### Densities of states near the Fermi level of crystals that contain tellurium

Below are densities of states near the Fermi level for 14 crystals that contain tellurium. The values come from LDA calculations run in GPAW 26.7.0. Before these calculations, all structures had been relaxed with PBE+D3(BJ). Mean atomic masses come from the formulas, not from the calculations.

| crystal | structure | mean atomic mass (u) | DOS within 0.2 eV of the Fermi level (states/eV per atom) |
|---|---|---|---|
| ZrWTeS3 | P3m1 | 83.1 | 0.608 |
| TaMoTeS3 | P3m1 | 83.4 | 0.424 |
| Ga2Te2Se | R-3m | 94.7 | 0.396 |
| LiMo3Te6 | P-3m1 | 106.0 | 0.548 |
| GaSbTe3 | R3m | 114.9 | 0.341 |
| ReTeS | R3m | 115.3 | 0.802 |
| GaAuTeSe | P-6m2 | 118.3 | 0.405 |
| GaTlTeSe | R3m | 120.2 | 0.130 |
| NbSnTe4 | P2/m | 120.3 | 0.477 |
| Re2Te2SeS | P3m1 | 123.1 | 0.766 |
| Hf3Te4Se2 | P3m1 | 133.8 | 0.262 |
| PdPtTe2 | C2/m | 139.2 | 0.523 |
| IrTe2 | CdI2 type | 149.1 | 0.587 |
| PtTe2 | CdI2 type | 150.1 | 0.426 |

Of all entries, ReTeS shows the highest density of states near the Fermi level (0.802 states/eV per atom) and GaTlTeSe the lowest (0.130 states/eV per atom). In this table, density of states near the Fermi level and mean atomic mass show no clear relation.

Such calculations leave open whether all of these crystals can be made. Some of them exist only on paper.